Calculated minimum direct gap, mean nearest-neighbour distance and effective hole mass of crystals that contain aluminium

The table lists the minimum direct gap, mean nearest-neighbour distance and effective hole mass of 12 crystals that contain aluminium, calculated with PBE in VASP 6.6.1.

```
crystal    structure  minimum direct gap (eV)  mean nearest-neighbour distance (Å)  hole mass (mₑ)
Al7Sb4P3        Imm2                    0.729                                 2.54             0.2
Sc5Al3N8        P2/m                    0.482                                 2.13             0.3
Al5P4N           R3m                    0.584                                 2.23             0.4
Sc6AlGaN8       Pmm2                    0.455                                 2.19             0.4
Sc2AlGaN4       Pmm2                    1.852                                 2.00             0.5
Al3GaSe6          R3                    0.548                                 2.55             0.5
AlInS3           R-3                    1.454                                 2.45             0.7
Al2O3           Pnma                    4.320                                 1.88             1.2
YAlIn2N4          Pm                    0.910                                 2.06             1.6
LaAl2BO6         R32                    3.084                                 1.72             1.7
YAl3N4            Pm                    2.940                                 1.93             1.8
TiTaAlO6      P4_2nm                    1.969                                 1.94             2.0
```

Where the mean nearest-neighbour distance is larger, the minimum direct gap is usually smaller. Compare Al7Sb4P3 and Sc5Al3N8: the mean nearest-neighbour distance is 2.54 Å for Al7Sb4P3 and 2.13 Å for Sc5Al3N8, yet the minimum direct gap of Al7Sb4P3, 0.729 eV, is larger than that of Sc5Al3N8, 0.482 eV. Al3GaSe6 and Sc6AlGaN8 also break the tendency: Al3GaSe6 has the larger mean nearest-neighbour distance, 2.55 Å compared with 2.19 Å, while its minimum direct gap of 0.548 eV is larger than the 0.455 eV of Sc6AlGaN8. Of all entries, Al3GaSe6 has the largest mean nearest-neighbour distance, 2.55 Å, and LaAl2BO6 the smallest, 1.72 Å.